**Distance to the site's neighbours and density of states near the Fermi level for a set of point defects in crystals that contain niobium**

Here you will find 18 point defects in crystals that contain niobium, each with its distance to the site's neighbours and density of states near the Fermi level. None of these values are measured. They come from r2SCAN calculations run in VASP.

```
crystal     crystal structure                      defect  mean distance to neighbours (Å)  DOS within 0.4 eV of the Fermi level (states/eV per atom)
Ta2NbN3                  Amm2   O-doped, cell of 30 atoms                            2.257                                                      0.091
TaNb5N6                   R32                       5% Bi                            2.434                                                      0.099
Ta3Nb5N8                 P3m1                     12.5% O                            2.308                                                      0.191
Ta3NbSi4C8               P3m1                    8.33% Sb                            2.146                                                      0.196
Hf2Ta2NbC5               C2/m   S-doped, cell of 30 atoms                            2.480                                                      0.263
Ta6NbC7                  Immm                    16.7% Hf                            2.267                                                      0.293
Ti2Ta2NbC5                R3m                        5% P                            2.402                                                      0.296
NbSi2                  P6_222                    11.1% Ta                            2.706                                                      0.298
TiNbC2                   R-3m  Ta-doped, cell of 28 atoms                            2.206                                                      0.311
TaNbC2                   R-3m   W-doped, cell of 32 atoms                            2.221                                                      0.332
Ti5NbC3N3                  Cm                    11.1% Se                            2.425                                                      0.337
TaNbCN                   P3m1                      25% Zr                            2.272                                                      0.388
Ta2NbC3                 P-6m2   O-doped, cell of 36 atoms                            2.204                                                      0.427
Nb2C                CdI2 type  Hf-doped, cell of 27 atoms                            2.256                                                      0.442
Nb2Mo2CN3                P3m1                       25% V                            2.122                                                      0.443
Nb2CN                    Imm2                       25% S                            2.392                                                      0.447
NbSe2                       –             12.5% As, sheet                            2.561                                                      0.700
Nb4CoP                 P4/mcc  As-doped, cell of 24 atoms                            2.665                                                      0.795
```

Of the crystals listed, As-doped Nb4CoP has the highest density of states near the Fermi level (0.795 states/eV per atom) and O-doped Ta2NbN3 the lowest (0.091 states/eV per atom). Knowing the distance to the site's neighbours of a crystal in this table tells you little about its density of states near the Fermi level. Averaging the density of states near the Fermi level over the 10 crystals that contain tantalum gives 0.258 states/eV per atom. The same average over the other crystals gives 0.472 states/eV per atom. With distances to the site's neighbours of 2.257 Å and 2.256 Å, O-doped Ta2NbN3 and Hf-doped Nb2C are nearly alike in this respect. Their densities of states near the Fermi level, however, are 0.091 states/eV per atom and 0.442 states/eV per atom.